Gathered in the table are 12 crystals of space group Cm, together with their effective electron mass and minimum direct gap as calculated with VASP using LDA. The column of mean atomic masses derives from the formulas and not from the calculations. It should be kept in mind that such calculations cannot establish whether every one of these crystals can actually be made, and some are known only on paper.

```
crystal     mean atomic mass (u)  electron mass (mₑ)  minimum direct gap (eV)
AlGa4As5                   68.05               0.044                      0.7
AlIn2As2P                  72.91               0.053                      0.7
LiAsSe2                    59.95               0.074                      0.5
Zn6Te3SeS2                 76.51               0.119                      1.0
Zn5CdSe3S3                 64.37               0.121                      1.0
Al2GaInSe6                 71.23               0.207                      1.3
Zn2Al3GaO8                 29.24               0.321                      2.5
SiGeN2O                    28.95               0.466                      3.7
MgGe2SnN4                  43.04               0.555                      1.4
HfSiC2                     57.65               0.648                      0.8
La3YO6                     60.16               1.174                      3.9
Sc2SiGeO7                  27.51               2.130                      4.7
```

Taken together, the entries show the effective electron mass growing with the minimum direct gap in most cases, so that a larger minimum direct gap mostly goes with a larger effective electron mass. One departure from the trend concerns Al2GaInSe6 and HfSiC2. Although the minimum direct gap of Al2GaInSe6 is larger, at 1.3 eV compared with 0.8 eV, its effective electron mass is smaller, 0.207 mₑ against 0.648 mₑ.